## Tabulated electronic permittivity and maximum zone-centre phonon frequency without LO shift for crystals of two elements

Each of the 13 crystals of two elements in the table has been treated with PBE in the unnamed plane-wave code, and the electronic permittivity and maximum zone-centre phonon frequency without LO shift given there are the results of these calculations.

| crystal | structure | electronic relative permittivity | max. phonon at Γ, no LO shift (cm⁻¹) |
|---|---|---|---|
| AlAs | zinc blende | 9.501 | 345 |
| BP | zinc blende | 9.157 | 799 |
| AlP | zinc blende | 8.119 | 427 |
| TiO2 | rutile | 7.847 | 771 |
| B6As | R-3m | 7.685 | 1001 |
| Ge3N4 | P31c | 5.268 | 851 |
| MgSe | P6_3mc | 4.673 | 324 |
| BaI2 | Pnma | 4.213 | 98 |
| TiO2 | C222_1 | 3.194 | 980 |
| GeO2 | C222_1 | 2.789 | 1002 |
| BaF2 | Pnma | 2.519 | 319 |
| SiO2 | P3_121 | 2.434 | 1131 |
| InF3 | R-3c | 2.289 | 569 |

No clear relation between electronic permittivity and maximum zone-centre phonon frequency without LO shift emerges from this table. Of the crystals listed, 4 contain oxygen. Their mean maximum zone-centre phonon frequency without LO shift is 971 cm⁻¹, against 526 cm⁻¹ for the remainder. Within this set, SiO2 shows the highest maximum zone-centre phonon frequency without LO shift and BaI2 the lowest.